We run GPAW with PBE+D3(BJ) on 8 films that contain germanium and report their calculated ionisation energy, electron affinity and band gap in the table. The crystal structures stem from an earlier PBE relaxation.

| crystal | crystal structure | film | ionisation energy (eV) | electron affinity (eV) | band gap (eV) |
|---|---|---|---|---|---|
| GeC(10-10) | wurtzite | 14.1 Å, H-capped | 4.363 | 1.84 | 2.52 |
| Ge3Sn(11-20) | R3m | 4.2 Å, H-capped | 4.843 | 3.20 | 1.65 |
| Ge3SeO5(001) | – | 11 Å, Se at the surface | 6.320 | 5.07 | 1.25 |
| SiGeN2O(010) | Cc | 8.6 Å | 6.373 | 4.07 | 2.31 |
| Ge2N2O(010) | Cmc2_1 | 8.8 Å | 6.431 | 4.71 | 1.72 |
| GeO2(001) | P4_2/mnm | 4.4 Å | 6.942 | 6.37 | 0.57 |
| GeSnO4(010) | P2_12_12 | 5.1 Å | 7.203 | 6.46 | 0.74 |
| SiGeO4(110) | C222_1 | 10.2 Å | 8.323 | 4.36 | 3.96 |

Where the electron affinity is larger, the ionisation energy is usually higher too. One exception involves Ge3SeO5(001) and SiGeO4(110). The electron affinity of Ge3SeO5(001) is larger (5.07 eV against 4.36 eV), but its ionisation energy is lower (6.320 eV against 8.323 eV).